Listed: 9 crystals that contain ruthenium, with their density of states near the Fermi level and volume per atom from r2SCAN+rVV10 calculations in the unnamed plane-wave code. No calculation is needed for the mean atomic mass, which follows from the formula.

| crystal | structure | DOS within 0.2 eV of the Fermi level (states/eV per atom) | mean atomic mass (u) | volume per atom (Å³) |
|---|---|---|---|---|
| Ru3W | P6_3/mmc | 1.0 | 121.76 | 13.94 |
| PtRu5 | P-6m2 | 0.9 | 116.74 | 13.70 |
| HfTaNbRu3 | P4mm | 0.8 | 125.93 | 15.99 |
| TiRu | P4/nmm | 0.7 | 74.47 | 14.82 |
| TiTaNbRu3 | P4mm | 0.7 | 104.16 | 15.22 |
| RuWN | P4/nmm | 0.7 | 99.64 | 11.42 |
| RuW3CN3 | P3m1 | 0.6 | 88.33 | 10.20 |
| Al2CoRu | Heusler | 0.4 | 53.49 | 12.25 |
| Al3Ru2 | P-3m1 | 0.3 | 56.62 | 15.24 |

In most cases, the crystal with the higher density of states near the Fermi level also has the higher mean atomic mass. Ru3W and HfTaNbRu3 go against this. Ru3W has the higher density of states near the Fermi level (1.0 states/eV per atom against 0.8 states/eV per atom), yet its mean atomic mass is lower: 121.76 u against 125.93 u.